**Platinum-doped crystals: substitution energy, change in volume per atom and distance to the site's neighbours**

Below are the substitution energy, change in volume per atom and distance to the site's neighbours of 11 platinum-doped crystals. All values come from calculations with HSE06 in the unnamed plane-wave code.

```
crystal  crystal structure                      defect  substitution energy (eV)  change in volume (%)  mean distance to neighbours (Å)
PbTiO3                P4mm  Pt-doped, cell of 30 atoms                      9.11                  -5.1                           1.9885
AuSn             NiAs type  Pt-doped, cell of 32 atoms                     -1.04                  -0.7                           2.7865
LiNb3O8               Cmcm  Pt-doped, cell of 48 atoms                      5.23                  -0.3                           1.9786
In7Pd3               Im-3m  Pt-doped, cell of 40 atoms                     -0.14                   0.0                           2.8032
AlPd             CsCl type  Pt-doped, cell of 32 atoms                     -0.22                   0.1                           2.6427
NiSi2             fluorite  Pt-doped, cell of 48 atoms                     -1.88                   0.2                           2.5648
Ir3W              P6_3/mmc  Pt-doped, cell of 24 atoms                      0.51                   0.3                           2.7409
Ta2Si               I4/mcm  Pt-doped, cell of 24 atoms                      0.28                   1.4                           2.6430
V3Co                 Pm-3n  Pt-doped, cell of 32 atoms                     -1.68                   1.6                           2.6294
CuPN2                I-42d  Pt-doped, cell of 32 atoms                      2.66                   1.7                           2.1866
CoSi2             fluorite  Pt-doped, cell of 24 atoms                      1.05                   1.8                           2.3592
```

For these crystals, knowing the substitution energy says little about the change in volume per atom. At 1.8 %, the change in volume per atom of Pt-doped CoSi2 is the largest in the set. That of Pt-doped PbTiO3, -5.1 %, is the smallest.